# Calculated band gaps of crystals of space group P-3m1 that contain phosphorus

We calculate the band gaps of 8 crystals of space group P-3m1 that contain phosphorus with PBEsol+D3(BJ), using GPAW, and collect the results in the table below. The crystal structures stem from an earlier relaxation with r2SCAN. The formula fixes the mean atomic mass, so this column is not a calculated result.

| crystal | mean atomic mass (u) | band gap (eV) |
|---|---|---|
| Cs3P2Br9 | 84.3 | 1.7 |
| Be2HgP2 | 56.1 | 0.0 |
| SrZn2P2 | 56.1 | 0.7 |
| Cs3P2Cl9 | 55.7 | 2.1 |
| Zn3P2 | 51.6 | 0.0 |
| Ca3P2 | 36.4 | 1.3 |
| Mg3P2 | 27.0 | 1.2 |
| CaBe2P2 | 24.0 | 0.7 |

For these crystals, knowing the band gap tells us little about the mean atomic mass.